The band gap and volume per atom listed here for 10 crystals that contain oxygen are calculated values (PBEsol, Quantum ESPRESSO).

```
crystal     structure  band gap (eV)  volume per atom (Å³)
KNbO3              Pm            1.9                  12.8
KLaRu2O6       P4/mmm            0.0                  11.9
MgZrHfPbO6        I-4            3.1                  12.7
Co3CuPd4O8       R-3m            0.0                  10.3
SiO2            I-42d            5.8                  15.1
Cd2Ru2O7        Fd-3m            0.0                  11.7
V2PbO6           Pnma            2.0                  12.5
TaNb2VO10         P-4            2.2                  13.6
PbSO3          P2_1/m            3.3                  14.5
BaSrZrTiO6     P4_2/m            2.4                  13.2
```

Sorting by volume per atom roughly sorts by band gap as well, with larger band gaps mostly among crystals of larger volume per atom. The tendency fails for TaNb2VO10 compared with MgZrHfPbO6. Its volume per atom is larger (13.6 Å³ against 12.7 Å³), but its band gap is smaller (2.2 eV against 3.1 eV).